Below are the gap between filled and empty levels and maximum atomic spin moment of 7 nitrogen interstitials in crystals that contain nitrogen. All values come from LDA calculations run in SIESTA. These results rest on structures relaxed earlier with PBE.

| crystal | crystal structure | defect | gap between filled and empty levels (eV) | max. spin moment of an atom (μB) |
|---|---|---|---|---|
| BN | zinc blende | N interstitial, cell of 33 atoms | 0.00 | 0.309 |
| AlIn3N4 | P3m1 | N interstitial, cell of 33 atoms | 0.00 | 0.537 |
| GaN | wurtzite | N interstitial, +3.6% biaxial strain in the (0001) plane, cell of 37 atoms | 0.12 | 0.550 |
| Si3N4 | I-43d | N interstitial, cell of 29 atoms | 0.22 | 0.413 |
| AlGa2N3 | P3m1 | N interstitial, cell of 37 atoms | 0.31 | 0.493 |
| AlN | zinc blende | N interstitial, cell of 55 atoms | 0.54 | 0.595 |
| Li16Nb2N8O | R-3 | N interstitial, cell of 28 atoms | 0.55 | 0.382 |

At 0.595 μB, the maximum atomic spin moment of the N interstitial in AlN is the largest in the set, while the N interstitial in BN comes lowest with 0.309 μB. No clear connection between gap between filled and empty levels and maximum atomic spin moment appears in these results.